### Effective hole mass and minimum direct gap across crystals of space group Cm, calculated values

This memo covers 13 crystals of space group Cm. For each one the table gives the effective hole mass and minimum direct gap, calculated with r2SCAN in GPAW.

| crystal | hole mass (mₑ) | minimum direct gap (eV) |
|---|---|---|
| In2B3P2N3 | 0.650 | 1.0 |
| Zn4TeSeS2 | 0.363 | 1.5 |
| Ba2SrTi3O9 | 1.192 | 2.8 |
| Y2In3BN6 | 1.146 | 1.1 |
| AlIn3N4 | 0.286 | 0.7 |
| Al2Ga2InSb5 | 0.124 | 0.9 |
| YScAl4N6 | 1.441 | 2.1 |
| Al2GaIn2Sb5 | 0.118 | 0.8 |
| YScAlN3 | 0.439 | 1.3 |
| CdCu2SiSeS3 | 0.532 | 1.2 |
| MgZn7O8 | 0.687 | 1.5 |
| AlIn6As6P | 0.086 | 0.5 |
| AlGa2Sb3 | 0.106 | 0.7 |

Ba2SrTi3O9 has the largest minimum direct gap in the table, at 2.8 eV, and AlIn6As6P the smallest minimum direct gap, at 0.5 eV. Sorting the table by effective hole mass puts most crystals in a similar order by minimum direct gap, so a larger effective hole mass usually means a larger minimum direct gap. Not every crystal fits. Compared with Zn4TeSeS2, Y2In3BN6 has a larger effective hole mass (1.146 mₑ versus 0.363 mₑ) but a smaller minimum direct gap (1.1 eV versus 1.5 eV). Taking only the 6 crystals that contain indium, I get a mean minimum direct gap of 0.8 eV, compared with 1.6 eV for all other entries.